**Crystals of space group Pmm2, calculated effective hole masses**

The effective hole masses of 7 crystals of space group Pmm2 in this table come from PBEsol calculations in FLEUR MaX-R8.1. The mean atomic mass follows directly from the composition and was not calculated.

| crystal | hole mass (mₑ) | mean atomic mass (u) |
|---|---|---|
| YScAlInN4 | 0.594 | 41 |
| MgZnSeS | 0.427 | 50 |
| YScAl2N4 | 0.412 | 30 |
| Al4SbAs2P | 0.347 | 51 |
| BeCdSeS | 0.340 | 58 |
| MgZnTeSe | 0.308 | 74 |
| AlInAsP | 0.180 | 62 |

Where the mean atomic mass is higher, the effective hole mass is usually smaller. An exception: YScAlInN4 has a higher mean atomic mass than YScAl2N4 (41 u against 30 u), while its effective hole mass is larger (0.594 mₑ against 0.412 mₑ). The largest effective hole mass belongs to YScAlInN4 (0.594 mₑ), the smallest to AlInAsP (0.180 mₑ).